# Calculated work function and density of states near the Fermi level of films with (101) faces

We calculated the work function and density of states near the Fermi level of 12 films with (101) faces with PBEsol in SIESTA. The results are collected in the table below. The crystal structures were relaxed beforehand with a different method, r2SCAN.

| crystal | crystal structure | film | work function (eV) | DOS within 0.2 eV of the Fermi level (states/eV per atom) |
|---|---|---|---|---|
| NiRuSi4(101) | P4/mmm | 9.5 Å | 4.980 | 0.518 |
| TiNiSi4(101) | P4/mmm | 12.6 Å | 4.853 | 0.499 |
| VO2(101) | P4_2/mnm | 7.2 Å | 4.691 | 0.269 |
| TlNi2S2(101) | I4/mmm | 10.7 Å | 4.648 | 0.921 |
| LaNi2As2(101) | I4/mmm | 3.8 Å | 4.300 | 0.720 |
| CoCuSn4(101) | P4/mmm | 7.2 Å | 4.229 | 0.576 |
| NiPdSn4(101) | P4/mmm | 11.0 Å | 4.155 | 0.506 |
| BaRu2As2(101) | I4/mmm | 7.8 Å | 3.866 | 0.914 |
| Al5Co4Ru(101) | P4/mmm | 11.2 Å | 3.860 | 0.682 |
| Ba2LuCu3O6(101) | P4/mmm | 3.6 Å | 3.611 | 1.119 |
| V5S4(101) | I4/m | 11.8 Å | 3.419 | 0.725 |
| Ti2N(101) | rutile | 7.7 Å | 2.469 | 1.113 |

The highest density of states near the Fermi level in the table belongs to Ba2LuCu3O6(101) (1.119 states/eV per atom), and the lowest to VO2(101) (0.269 states/eV per atom). As a rule of thumb for this table, the larger the work function, the lower the density of states near the Fermi level. Not every pair of crystals follows it. The tendency does not hold for TlNi2S2(101) and Al5Co4Ru(101). For TlNi2S2(101), the work function is 4.648 eV and the density of states near the Fermi level is 0.921 states/eV per atom. For Al5Co4Ru(101), they are 3.860 eV and 0.682 states/eV per atom. So TlNi2S2(101) has the larger work function but the higher density of states near the Fermi level. Likewise, NiRuSi4(101) does not follow the tendency when set against VO2(101). With 4.980 eV, NiRuSi4(101) has the larger work function, while VO2(101) has 4.691 eV. The density of states near the Fermi level of NiRuSi4(101), however, is higher: 0.518 states/eV per atom, where VO2(101) has 0.269 states/eV per atom. For VO2(101) and TlNi2S2(101), the work function is 4.691 eV and 4.648 eV, respectively, which is nearly the same. The density of states near the Fermi level is 0.269 states/eV per atom and 0.921 states/eV per atom, which is clearly different.